Table of elastic constant C33, elastic constant C12 and band gap for crystals of space group R-3m

For 8 crystals of space group R-3m, the elastic constant C33, elastic constant C12 and band gap were calculated at the PBE+D3 level using CP2K. The results are collected in the following table.

| crystal | C33 (GPa) | C12 (GPa) | band gap (eV) |
|---|---|---|---|
| CsRbBr2 | 15.3 | 6 | 4.100 |
| Bi2Se3 | 33.1 | 22 | 0.201 |
| LiSbTe2 | 58.4 | 21 | 0.483 |
| LiSbSe2 | 65.3 | 26 | 0.582 |
| LiSbS2 | 73.0 | 30 | 0.982 |
| NaAgF2 | 85.1 | 36 | 1.437 |
| InP | 139.1 | 35 | 0.530 |
| LiAgF2 | 234.7 | 26 | 1.812 |

Knowing the band gap of a crystal in this table says little about its elastic constant C33. Consider LiSbS2 0.982 eV, LiSbSe2 0.582 eV, LiSbTe2 0.483 eV. Only one element is exchanged, each time for the next one down the group, and the band gap falls every time. At one end of the band gap range stands CsRbBr2 with 4.100 eV. At the other end stands Bi2Se3 with 0.201 eV.